**Computed maximum gap near the Fermi level and substitution energy of zinc-doped crystals that contain phosphorus**

Listed are 10 zinc-doped crystals that contain phosphorus with their maximum gap near the Fermi level and substitution energy, as calculated in GPAW 26.7.0 with r2SCAN.

| crystal | crystal structure | defect | max. gap near the Fermi level (eV) | substitution energy (eV) |
|---|---|---|---|---|
| AlInAsP | P3m1 | Zn-doped, cell of 36 atoms | 1.3 | 1.3 |
| Al3BAs2P2 | P3m1 | Zn-doped, cell of 32 atoms | 0.6 | -0.9 |
| CdGeP2 | I-42d | Zn-doped, cell of 32 atoms | 1.2 | 1.1 |
| CaLiP | P-62m | Zn-doped, cell of 27 atoms | 1.7 | 2.0 |
| Al5As3P2 | R3m | Zn-doped, cell of 30 atoms | 1.4 | 1.4 |
| AlIn5As4P2 | Pmm2 | Zn-doped, cell of 24 atoms | 0.7 | 0.7 |
| In2AsP | P3m1 | Zn-doped, cell of 36 atoms | 0.6 | 0.8 |
| Al3As2P | I-4m2 | Zn-doped, cell of 30 atoms | 1.7 | 1.6 |
| Al6As5P | Pm | Zn-doped, cell of 24 atoms | 1.6 | 1.5 |
| Al2InP3 | P3m1 | Zn-doped, cell of 24 atoms | 1.6 | 1.5 |

Where the substitution energy was higher, the maximum gap near the Fermi level was mostly larger too. Zn-doped In2AsP and Zn-doped AlIn5As4P2 did not fit the tendency. Zn-doped In2AsP had the higher substitution energy, 0.8 eV against 0.7 eV, and still the smaller maximum gap near the Fermi level, 0.6 eV against 0.7 eV. The defects are neutral, and their energies are for atoms exchanged with the pure elements.